Table of elastic constant C11 and bulk modulus for crystals that contain niobium

The table below gives the elastic constant C11 and bulk modulus for 7 crystals that contain niobium, all of them calculated with PBEsol in the unnamed code.

\begin{tabular}{lrrr}
\hline
crystal & structure & C11 (GPa) & bulk modulus (GPa) \\
\hline
Ta4NbC5 & P-6m2 & 520.96 & 305.34 \\
Nb7Ru & I4/mmm & 288.18 & 202.54 \\
TaNbRu2 & P4/mmm & 426.63 & 254.27 \\
Nb3P2C & R32 & 294.95 & 215.16 \\
TiNb4CN4 & P3m1 & 556.66 & 312.08 \\
TiNb2CN2 & P3m1 & 522.94 & 311.09 \\
Ta3Nb2N5 & P-6m2 & 646.41 & 352.94 \\
\hline
\end{tabular}

The ranking by bulk modulus coincides exactly with the ranking by elastic constant C11. Of the crystals in the table, 3 contain nitrogen. Their bulk modulus averages 325.37 GPa, against 244.33 GPa for all others. Of the crystals in the table, Ta3Nb2N5 has the highest bulk modulus, 352.94 GPa, and Nb7Ru has the lowest, 202.54 GPa.